## Crystals that contain nitrogen compared by density, Fermi velocity and density of states near the Fermi level

Calculated values of density, Fermi velocity and density of states near the Fermi level are tabulated for 8 crystals that contain nitrogen. The method is HSE03 and the unnamed program.

```
crystal,structure,density (g/cm³),mean Fermi velocity (×10⁵ m/s),DOS within 0.2 eV of the Fermi level (states/eV per atom)
InCu2N,R-3m,7.632,7.4,0.35
HfTi2N,Cmmm,8.099,4.5,0.32
WN,WC type,16.340,8.0,0.45
Zn2InN,R-3m,6.959,5.9,0.24
Mg2InN,R-3m,4.301,6.1,0.18
HfW2N,Cmmm,15.981,3.8,0.57
InCd2N,R-3m,7.682,6.6,0.27
HfMo2N,Cmmm,11.079,4.2,0.59
```

The density of states near the Fermi level and the density tend to rise together. The tendency does not hold for HfMo2N and WN. Although HfMo2N has the higher density of states near the Fermi level of the two (0.59 states/eV per atom, 0.45 states/eV per atom), its density of 11.079 g/cm³ is lower than the 16.340 g/cm³ of WN. Crystals that contain indium (4 of them) have an average density of 6.643 g/cm³, and the others one of 12.875 g/cm³. The extremes of density are WN with 16.340 g/cm³ and Mg2InN with 4.301 g/cm³.